For 8 crystals of space group Pmm2 I calculated density of states near the Fermi level, Fermi velocity and mean nearest-neighbour distance with optB88-vdW. The runs were done in VASP 6.6.1, and the results are in the table.

| crystal | DOS within 0.2 eV of the Fermi level (states/eV per atom) | mean Fermi velocity (×10⁵ m/s) | mean nearest-neighbour distance (Å) |
|---|---|---|---|
| AlBPN | 0.18 | 7.91 | 1.80 |
| AlAsPN | 0.20 | 5.66 | 2.10 |
| Si2SnC | 0.27 | 8.05 | 2.12 |
| NiIrSi2 | 0.30 | 5.32 | 2.38 |
| NiPdSi2 | 0.30 | 6.17 | 2.38 |
| NbMoN2 | 0.43 | 4.25 | 2.21 |
| VWC2 | 0.75 | 2.90 | 2.16 |
| LuYZrTa | 0.98 | 2.52 | 3.10 |

As a rule, density of states near the Fermi level and mean nearest-neighbour distance go up together here: a higher density of states near the Fermi level mostly comes with a larger mean nearest-neighbour distance. VWC2 and NiIrSi2 do not fit the tendency. The density of states near the Fermi level of VWC2 is higher (0.75 states/eV per atom against 0.30 states/eV per atom), while its mean nearest-neighbour distance is smaller (2.16 Å against 2.38 Å). The mean nearest-neighbour distance of LuYZrTa is the largest in the set (3.10 Å), and that of AlBPN is the smallest (1.80 Å).